Below are 11 crystals of three elements with their formation energy, mean nearest-neighbour distance, minimum direct gap and density, all calculated with WC using GPAW 26.7.0.

```
crystal      structure  formation energy (eV/atom)  mean nearest-neighbour distance (Å)  minimum direct gap (eV)  density (g/cm³)
ZnCd2F6          P-3m1                     -2.1292                                 2.20                      3.4              6.2
Mg2SeS            R-3m                     -1.3907                                 2.64                      2.7              3.5
BaTiO3            P4mm                     -3.1903                                 2.09                      2.2              6.1
LiGaSe2          I-42d                     -0.8835                                 2.45                      2.1              4.2
TaAlO4            Cmmm                     -2.9310                                 1.95                      1.8              7.2
AlAgS2            P3m1                     -0.7416                                 2.40                      1.8              4.6
HfSi3C4           Amm2                     -0.0355                                 1.92                      1.6              5.5
ScPdSb    half-Heusler                     -1.0812                                 2.73                      1.2              7.3
MgHgS2          P6_3mc                     -0.8126                                 2.48                      0.7              5.0
SrAg2Se2         P-3m1                     -0.8598                                 2.78                      0.4              6.4
Pb3Te2Se        I4/mmm                     -0.4040                                 3.10                      0.3              8.4
```

As a tendency, the formation energy is lower where the minimum direct gap is larger. The tendency does not hold for HfSi3C4 against SrAg2Se2. With a minimum direct gap of 1.6 eV against 0.4 eV, HfSi3C4 still has a formation energy of -0.0355 eV/atom, which is higher than the -0.8598 eV/atom of SrAg2Se2. Of these, HfSi3C4 has the highest formation energy (-0.0355 eV/atom) and BaTiO3 the lowest formation energy (-3.1903 eV/atom).